Ran 18 crystals with the antifluorite structure in the unnamed code with r2SCAN. The table lists the resulting lattice parameter a, maximum zone-centre phonon frequency without LO shift and minimum optical phonon frequency.

| crystal | a (Å) | max. phonon at Γ, no LO shift (cm⁻¹) | min. optical phonon at Γ (cm⁻¹) |
|---|---|---|---|
| Li2O | 4.57 | 550.59 | 459.2 |
| Be2Ge | 5.36 | 376.13 | 372.7 |
| Be2Si | 5.28 | 452.79 | 370.4 |
| Li2S | 5.69 | 379.93 | 332.4 |
| Al2Co | 5.61 | 332.28 | 278.7 |
| Li2Te | 6.51 | 302.13 | 251.2 |
| Na2O | 5.50 | 297.96 | 245.6 |
| Al2Au | 6.01 | 263.03 | 230.3 |
| V2Ni | 5.55 | 236.26 | 222.5 |
| Pt2Si | 5.70 | 327.93 | 161.8 |
| In2Rh | 6.32 | 163.70 | 142.3 |
| Ga2Au | 6.10 | 148.45 | 137.6 |
| Zn2Si | 5.84 | 243.19 | 135.7 |
| In2Pd | 6.39 | 150.12 | 128.4 |
| Cd2Pt | 6.38 | 135.23 | 121.1 |
| In2Au | 6.57 | 118.06 | 114.4 |
| In2Ag | 6.61 | 128.12 | 103.1 |
| In2Cd | 6.87 | 117.35 | 84.9 |

Minimum optical phonon frequency and lattice parameter a tend to move in opposite directions here. There are exceptions. Not all pairs follow. For Li2Te, minimum optical phonon frequency is 251.2 cm⁻¹ and lattice parameter a is 6.51 Å. For Zn2Si, minimum optical phonon frequency is 135.7 cm⁻¹ and lattice parameter a is 5.84 Å. So the higher minimum optical phonon frequency comes with the larger lattice parameter a here.